### Crystals that contain nickel compared by mean nearest-neighbour distance, band gap and formation energy

The table lists the mean nearest-neighbour distance, band gap and formation energy of 7 crystals that contain nickel. All values were calculated with rev-vdW-DF2 in VASP.

| crystal | mean nearest-neighbour distance (Å) | band gap (eV) | formation energy (eV/atom) |
|---|---|---|---|
| MgNiSn2H6 (Amm2) | 1.637 | 0.00 | 0.187 |
| V2NiO6 (C2/m) | 1.730 | 0.86 | -2.111 |
| CdNiO4 (Amm2) | 1.960 | 0.00 | -0.464 |
| Li2Ni3F8 (R-3m) | 2.009 | 1.47 | -2.128 |
| TiNiP2S6 (C2) | 2.111 | 0.37 | -0.601 |
| NiPt3S4 (R3m) | 2.293 | 0.00 | -0.328 |
| NiSnI6 (R3) | 2.758 | 0.34 | -0.561 |

Where the band gap is larger, the formation energy is mostly lower.